The table lists the effective hole mass and formation energy of 13 crystals of space group Pm. All values were calculated with PBE in VASP 6.6.1.

```
crystal        hole mass (mₑ)  formation energy (eV/atom)
AlGaIn4P6               0.162                      −0.311
Al3In2B3N8              0.723                      −0.482
Mg3Zn4CdSe8             0.363                      −0.886
ZnCdSn2O4               1.729                      −1.156
Mg3Zn4CdTe8             0.292                      −0.599
Mg3Zn4CdS8              0.556                      −0.999
Mg3Cd5Te8               0.246                      −0.613
Zn6Be4Te6SeS3           0.275                      −0.508
Ga3In4BN8               0.149                      −0.059
Si5Ge3                  0.165                       0.020
Al2BAsN4                1.287                      −0.494
Al6SbAs2P3              0.302                      −0.470
TaNb2VO10               2.435                      −2.625
```

The effective hole mass ranges from 0.149 mₑ for Ga3In4BN8 to 2.435 mₑ for TaNb2VO10. As a rule, a higher formation energy goes with a smaller effective hole mass in this table. An exception is Al3In2B3N8. Its formation energy of −0.482 eV/atom is higher than the −0.613 eV/atom of Mg3Cd5Te8. Its effective hole mass of 0.723 mₑ is larger than the 0.246 mₑ of Mg3Cd5Te8.

Keep in mind that some of these crystals exist only on paper. The calculations do not show which of them can be made.